Listed here are 11 crystals of space group P3m1 together with their bulk modulus, elastic constant C33 and formation energy, as calculated in UPET at the PET-OMat-S level.

| crystal | bulk modulus (GPa) | C33 (GPa) | formation energy (eV/atom) |
|---|---|---|---|
| TaWSi2C4 | 208.1 | 442 | 0.12 |
| Co10NiIr | 173.5 | 338 | 0.03 |
| In2Ni2Cu | 102.8 | 202 | -0.05 |
| Mn3Au2PtSb3 | 87.6 | 124 | -0.12 |
| Hf4PtSnC4 | 126.2 | 194 | -0.23 |
| Al3CoAg | 110.5 | 210 | -0.28 |
| AlGa5SbAs5 | 56.2 | 122 | -0.30 |
| CoPdRuSi6 | 146.6 | 200 | -0.32 |
| AlIn2P3 | 65.5 | 131 | -0.34 |
| Zn5CdSeS5 | 62.5 | 124 | -0.75 |
| TiV2MoN4 | 315.4 | 759 | -1.08 |

The formation energy is highest for TaWSi2C4, at 0.12 eV/atom, and lowest for TiV2MoN4, at -1.08 eV/atom. In this table there is no clear relation between the formation energy and the elastic constant C33.